Calculations with HSEsol in VASP 6.6.1 give the minimum direct gaps for the 6 crystals that contain phosphorus in the table below. Before these calculations, the structures were relaxed with a different method, r2SCAN. We include the mean atomic mass for reference. It comes from the chemical formula, not from the calculations.

| crystal | structure | minimum direct gap (eV) | mean atomic mass (u) |
|---|---|---|---|
| GaIn5As5P | P3m1 | 0.250 | 87.45 |
| In5As4P | Cm | 0.443 | 90.48 |
| In7As2P5 | C2 | 0.965 | 79.18 |
| AlIn2P3 | P3m1 | 1.927 | 58.26 |
| PtP2 | Pa-3 | 2.090 | 85.68 |
| Al6AsP5 | Cm | 2.499 | 32.64 |

The mean atomic mass and the minimum direct gap tend to move in opposite directions: crystals with a higher mean atomic mass usually have a smaller minimum direct gap. In5As4P and GaIn5As5P go against the tendency. Although the mean atomic mass of In5As4P is higher (90.48 u versus 87.45 u), its minimum direct gap is larger than that of GaIn5As5P (0.443 eV versus 0.250 eV).